### Lattice parameter b, density, mean nearest-neighbour distance and formation energy across a set of crystals of space group P2/m

In CP2K, with rev-vdW-DF2, the lattice parameter b, density, mean nearest-neighbour distance and formation energy were calculated for 12 crystals of space group P2/m, and the table reports the results.

```
crystal     b (Å)  density (g/cm³)  mean nearest-neighbour distance (Å)  formation energy (eV/atom)
HfMoTe2Se2  3.648             7.43                                 2.68                      −0.640
HfTi2NbN4   3.081             8.47                                 2.16                      −1.808
HfPdSe4     3.767             7.10                                 2.60                      −0.767
HfPtTe4     4.042             8.30                                 2.79                      −0.477
ZrTi2NbN4   3.089             6.64                                 2.16                      −1.772
TaWS4       3.284             7.45                                 2.44                      −1.021
HfPdTe4     4.049             7.53                                 2.80                      −0.568
HfTiNb2N4   3.095             9.16                                 2.17                      −1.662
Ti4Si3Ge    3.650             4.80                                 2.61                      −0.500
Zr4Si3Ge    3.964             5.79                                 2.73                      −0.598
ZrHfTe2Se2  3.865             6.64                                 2.76                      −1.191
HfPtSe4     3.769             8.06                                 2.59                      −0.798
```

The lattice parameter b and the mean nearest-neighbour distance tend to rise together: crystals with a larger lattice parameter b mostly show a larger mean nearest-neighbour distance. An exception is HfPtSe4 against HfMoTe2Se2: HfPtSe4 has the larger lattice parameter b of the two (3.769 Å against 3.648 Å), yet its mean nearest-neighbour distance of 2.59 Å is smaller than that of HfMoTe2Se2 (2.68 Å).

Of all entries, HfPdTe4 shows the largest lattice parameter b and HfTi2NbN4 the smallest, with 4.049 Å and 3.081 Å respectively. Of the entries, 3 contain niobium, and their mean lattice parameter b is 3.088 Å, compared with 3.782 Å for the remaining crystals. It remains open from calculations of this kind whether all these crystals can be made, since some exist only on paper.